### Comparing layer spacing, ionisation energy and effective electron mass across sheets that contain tungsten

The table lists the layer spacing, ionisation energy and effective electron mass of 7 sheets that contain tungsten. We calculate all values with rev-vdW-DF2 in VASP.

```
crystal       form  layer spacing (Å)  ionisation energy (eV)  electron mass (mₑ)
WTe2      4 layers              7.047                    4.84                 0.4
WMoTe2S2  3 layers              6.889                    5.14                 0.5
WSe2      2 layers              6.554                    5.25                 0.6
W2Se3S    2 layers              6.507                    5.03                 0.6
WMoSe3S   2 layers              6.471                    5.10                 0.8
WSeS      4 layers              6.344                    4.75                 0.6
WS2       2 layers              6.218                    5.55                 0.6
```

The largest layer spacing we find is that of WTe2, 7.047 Å, and the smallest layer spacing is that of WS2, 6.218 Å. The effective electron mass and the layer spacing mostly move in opposite directions: a larger effective electron mass usually comes with a smaller layer spacing. Compared with WS2, WMoSe3S goes against the trend. It has a larger effective electron mass, 0.8 mₑ instead of 0.6 mₑ, and still its layer spacing of 6.471 Å is larger than the 6.218 Å of WS2. The mean layer spacing is 6.469 Å for the 4 crystals that contain selenium, compared with 6.718 Å for the rest of the table.